## Point defects in crystals that contain boron: maximum atomic spin moment and maximum gap near the Fermi level

This table holds calculated maximum atomic spin moment and maximum gap near the Fermi level for 10 point defects in crystals that contain boron. The method was PBE0@PBE, and the program was GPAW 26.7.0. Geometry relaxation was done separately, using PBEsol.

```
crystal,crystal structure,defect,max. spin moment of an atom (μB),max. gap near the Fermi level (eV)
AlB5N6,R3,"C-doped, cell of 48 atoms",0.191,4.511
AlBO3,R-3c,"Ge-doped, cell of 40 atoms",0.264,4.193
Mg3B2O6,Pnnm,12.5% Hg,0.295,3.864
NaBH4,P4_2/nmc,"Na vacancy, cell of 23 atoms",0.075,3.846
BN,–,"Se-doped, sheet, cell of 32 atoms",0.046,3.355
BaInBO3F2,P-62c,"In vacancy, cell of 47 atoms",0.368,3.280
BaGaBH2O3,P6_3/m,16.7% Ge,0.129,2.884
Al2B3N5,C2,"B vacancy (site 2 of 2), cell of 29 atoms",0.234,2.170
AlGa2BN4,Pm,"B vacancy, cell of 31 atoms",0.240,2.167
AlBP2,–,"Si-doped, sheet, cell of 32 atoms",0.120,1.901
```

Of all entries, the In vacancy in BaInBO3F2 shows the largest maximum atomic spin moment, 0.368 μB. At the other end is Se-doped BN, with 0.046 μB. Plotted against the maximum atomic spin moment, the maximum gap near the Fermi level shows no clear pattern. The 4 crystals that contain oxygen have a mean maximum atomic spin moment of 0.264 μB. The rest average 0.151 μB.